### Table of formation energy and band gap for crystals of space group Amm2 that contain selenium

The table below holds formation energy and band gap for 14 crystals of space group Amm2 that contain selenium. All values were calculated with r2SCAN using VASP.

| crystal | formation energy (eV/atom) | band gap (eV) |
|---|---|---|
| Zn3CdSeS3 | -0.863 | 1.601 |
| In8Ge2Sb4SeS | -0.264 | 0.000 |
| CdAu2GeSe4 | -0.159 | 0.000 |
| KScPb2Se6 | -0.785 | 0.000 |
| Nb6PbSe16 | -0.575 | 0.000 |
| CsSeN | 0.180 | 0.000 |
| AlAgSe2 | -0.588 | 0.000 |
| NaLiNb2Se6 | -0.849 | 0.958 |
| ZnCd3Se4 | -0.759 | 1.078 |
| Cs2Y2Hg2Se5S | -1.470 | 1.915 |
| ZnCd3Te2Se2 | -0.637 | 0.900 |
| Na4SeS | -1.182 | 2.188 |
| NaLiTa2Se6 | -0.848 | 1.224 |
| Cs2Y2Hg2SeS5 | -1.506 | 2.258 |

Crystals that contain sulfur: 5, mean band gap 1.592 eV. All others: mean 0.462 eV. Crystals with a larger band gap mostly have a lower formation energy. ZnCd3Te2Se2 and KScPb2Se6 go against the trend. Band gap: 0.900 eV and 0.000 eV. Formation energy: -0.637 eV/atom and -0.785 eV/atom, so the formation energy of ZnCd3Te2Se2 is higher.